## Overview of surface energy and work function in films with (100) faces

The table below lists the surface energy and work function of 7 films with (100) faces, all calculated with r2SCAN+rVV10 in the unnamed plane-wave code.

| crystal | crystal structure | film | surface energy (J/m²) | work function (eV) |
|---|---|---|---|---|
| RuWN(100) | P4/nmm | 7.0 Å | 3.217 | 4.66 |
| TaWMo(100) | I4mm | 6.4 Å | 4.140 | 4.39 |
| CeCo2Si2(100) | I4/mmm | 7.8 Å | 2.172 | 4.20 |
| Hf2TaSi2(100) | P4/mbm | 13.6 Å | 3.066 | 4.06 |
| TiSi(100) | Cmmm | 5.4 Å | 1.847 | 3.95 |
| Sr2Ca2BiSbO(100) | I4mm | 11.9 Å | 1.105 | 3.21 |
| La2Ni2Sn(100) | P4/mbm | 7.5 Å | 1.320 | 2.56 |

There is a general trend in the table for the surface energy to be higher where the work function is larger. The trend does not hold for RuWN(100) and TaWMo(100). RuWN(100) has a larger work function than TaWMo(100) (4.66 eV and 4.39 eV). Its surface energy of 3.217 J/m² is still lower than the 4.140 J/m² of TaWMo(100). The work function spans from 2.56 eV for La2Ni2Sn(100) up to 4.66 eV for RuWN(100).